Calculated values of mean nearest-neighbour distance, maximum zone-centre phonon frequency without LO shift and minimum optical phonon frequency for crystals that contain selenium

The table reports mean nearest-neighbour distance, maximum zone-centre phonon frequency without LO shift and minimum optical phonon frequency for 11 crystals that contain selenium. These values were not measured but calculated, with PBEsol in CP2K 2026.2.

```
crystal     structure  mean nearest-neighbour distance (Å)  max. phonon at Γ, no LO shift (cm⁻¹)  min. optical phonon at Γ (cm⁻¹)
KNbSe3            R3m                               2.6481                                   243                               32
AlWSe4           C2/m                               2.4776                                   339                               53
Cd2SeS         P4/mmm                               2.7724                                   199                               51
ZnCdSeS           R3m                               2.4527                                   276                               17
ScGa2InSe6      P-3m1                               2.5765                                   248                               19
GePbTeSe       P4/mmm                               3.0253                                   113                             -126
LiBiSe3          R-3c                               2.5397                                   403                              -83
GeSnSe4          Imma                               2.6343                                   238                               37
CuGeTeSe       P4/mmm                               2.7303                                   149                             -149
PdSe        NiAs type                               2.6373                                   190                               87
TlBiSe2          R-3m                               3.0374                                   143                               44
```

An inverse relation between maximum zone-centre phonon frequency without LO shift and mean nearest-neighbour distance is seen: the crystals with a higher maximum zone-centre phonon frequency without LO shift mostly show a smaller mean nearest-neighbour distance. An exception to this tendency is provided by LiBiSe3 and ZnCdSeS: LiBiSe3 has the higher maximum zone-centre phonon frequency without LO shift of the two (403 cm⁻¹ against 276 cm⁻¹), yet its mean nearest-neighbour distance (2.5397 Å) is larger than that of ZnCdSeS (2.4527 Å). The largest mean nearest-neighbour distance in the table is found for TlBiSe2 (3.0374 Å), and the smallest mean nearest-neighbour distance for ZnCdSeS (2.4527 Å). Where a negative frequency appears in the table, an imaginary mode is indicated, and the structure cannot be regarded as stable in this form.